Table: band gap, transverse speed of sound and formation energy of crystals that contain gallium

The table lists band gap, transverse speed of sound and formation energy for 9 crystals that contain gallium, calculated with PBEsol in GPAW.

| crystal | structure | band gap (eV) | transverse speed of sound (km/s) | formation energy (eV/atom) |
|---|---|---|---|---|
| Al3GaSb2As2 | Cmm2 | 0.423 | 2.8 | −0.23 |
| Ga3InSb4 | P-43m | 0.000 | 2.2 | −0.11 |
| GaIn4Sb5 | Imm2 | 0.000 | 2.0 | −0.09 |
| Ti3Ga | I4/mmm | 0.000 | 3.5 | −0.34 |
| Na2GaIn | F-43m | 0.000 | 1.8 | −0.10 |
| Cs2AlGaS4 | C2 | 3.150 | 1.6 | −1.22 |
| Li2AlGaTe4 | I-4 | 1.681 | 1.7 | −0.62 |
| GaIr3 | Cu3Au type | 0.000 | 2.3 | −0.03 |
| CsGaS2 | C2/c | 3.096 | 1.5 | −1.08 |

Where the transverse speed of sound is higher, the band gap is smaller in most cases. Not every pair follows this. For Al3GaSb2As2 the transverse speed of sound is 2.8 km/s, for GaIn4Sb5 it is 2.0 km/s, yet the band gap of Al3GaSb2As2, at 0.423 eV, is larger than the 0.000 eV of GaIn4Sb5. The transverse speed of sound ranges from 1.5 km/s for CsGaS2 to 3.5 km/s for Ti3Ga.